Films that contain indium: surface energy and work function

PBEsol calculations in VASP 6.6.1 give the surface energy and work function of the 10 films that contain indium listed here.

```
crystal        crystal structure    film  surface energy (J/m²)  work function (eV)
TiIn(110)                 P4/mmm  10.5 Å                   1.38               4.162
In2CoNi(110)              P4/mmm   4.4 Å                   1.22               4.414
In2Pt3(0001)            P6_3/mmc  20.6 Å                   1.18               4.900
YIn3(111)             Cu3Au type   5.3 Å                   0.88               3.577
BaAl2In2(010)               Imm2   7.1 Å                   0.73               3.735
InCuF4(100)                 C2/m  10.3 Å                   0.68               5.260
In5Ag2(001)                 C2/m   7.1 Å                   0.54               4.210
In5Sn(10-10)                 R32   8.2 Å                   0.46               3.947
In2BAsP2(100)              I-4m2   7.6 Å                   0.46               4.580
InSn(010)                   C2/m   6.7 Å                   0.43               4.046
```

The largest work function in the table belongs to InCuF4(100), 5.260 eV, the smallest to YIn3(111), 3.577 eV. Sorting by surface energy leaves the work function without any clear pattern.